Calculated surface energy, mean nearest-neighbour distance and work function for films that contain nitrogen

The table holds the surface energy, mean nearest-neighbour distance and work function of 7 films that contain nitrogen. All values are my own calculations with PBE, run in VASP 6.6.1.

```
crystal,crystal structure,film,surface energy (J/m²),mean nearest-neighbour distance (Å),work function (eV)
ZrHfN2(110),P4/mmm,6.9 Å,1.4,2.22,2.261
Hf3TiCN3(110),P4mm,6.8 Å,1.4,2.16,2.564
HfNbN2(11-20),P-6m2,9.1 Å,2.3,2.14,3.988
HfTaN2(11-20),P-6m2,7.6 Å,2.3,2.12,4.101
Zr3CN2(10-10),P-3m1,8.5 Å,2.6,2.16,3.616
Zr2CN(010),C2/m,6.6 Å,2.9,2.17,3.175
Hf4C3N(11-20),R-3m,8.2 Å,3.4,2.21,3.533
```

Crystals with a larger work function mostly have a smaller mean nearest-neighbour distance, though not without exceptions. Compare Hf4C3N(11-20) with Hf3TiCN3(110): the first has the larger work function (3.533 eV against 2.564 eV) and still the larger mean nearest-neighbour distance (2.21 Å against 2.16 Å). Of all entries, HfTaN2(11-20) comes out with the largest work function (4.101 eV), while ZrHfN2(110) has the smallest (2.261 eV).